This table lists 7 films that contain titanium with their ionisation energy, minimum direct gap and surface energy. All values were calculated with PBE in GPAW.

| crystal | crystal structure | film | ionisation energy (eV) | minimum direct gap (eV) | surface energy (J/m²) |
|---|---|---|---|---|---|
| TiSnAs2Te2(100) | Imm2 | 3.6 Å | 4.91 | 0.66 | 0.3 |
| TiO2(001) | Pnma | 18.1 Å | 6.59 | 2.69 | 0.7 |
| HfTiS4(010) | Pc | 12.4 Å | 6.19 | 1.00 | 0.7 |
| Sr2TiSnO6(100) | I4/m | 5.7 Å | 5.38 | 3.02 | 0.8 |
| HfTiO4(110) | I4_1/amd | 7.2 Å | 7.51 | 3.03 | 0.9 |
| TiPdSi2(010) | Pmc2_1 | 4.8 Å | 4.68 | 0.28 | 1.2 |
| TiSiC2(11-20) | P6_3mc | 8.1 Å | 4.23 | 0.62 | 1.9 |

Crystals with a larger minimum direct gap mostly have a higher ionisation energy as well, though the rule does not hold for every pair. Not every pair follows this. Sr2TiSnO6(100) has a larger minimum direct gap than TiO2(001), 3.02 eV against 2.69 eV, yet its ionisation energy is lower: 5.38 eV against 6.59 eV. The 3 crystals that contain oxygen have a mean minimum direct gap of 2.91 eV. For the others, the mean is 0.64 eV.